The table below lists 9 crystals that contain iodine with their formation energy, density and volume per atom, all calculated with r2SCAN in VASP.

| crystal | formation energy (eV/atom) | density (g/cm³) | volume per atom (Å³) |
|---|---|---|---|
| Pt2IN (P-4m2) | 0.6117 | 11.69 | 18.86 |
| InI (Cmcm) | −0.6593 | 5.30 | 37.88 |
| La5Sn3I (P6_3/mcm) | −1.0437 | 6.59 | 32.99 |
| Na2HgI4 (I-4) | −1.0797 | 4.07 | 43.93 |
| Cs4Au4I3Br9 (Amm2) | −1.1173 | 5.46 | 36.77 |
| Ca4CI4 (I4/mmm) | −1.1922 | 4.20 | 29.83 |
| Cs2TeI4Cl2 (I4/mmm) | −1.2309 | 4.19 | 42.75 |
| Ca2PI (R-3m) | −1.6923 | 3.31 | 29.84 |
| Sr2I2O (Cmmm) | −2.2723 | 4.75 | 31.11 |

There is a general tendency for the density to be higher in crystals whose formation energy is higher. Compare Na2HgI4 with Sr2I2O. Although the formation energy of Na2HgI4 (−1.0797 eV/atom) is higher than that of Sr2I2O (−2.2723 eV/atom), the density of Na2HgI4 (4.07 g/cm³) is lower than that of Sr2I2O (4.75 g/cm³). The density ranges from 3.31 g/cm³ for Ca2PI up to 11.69 g/cm³ for Pt2IN.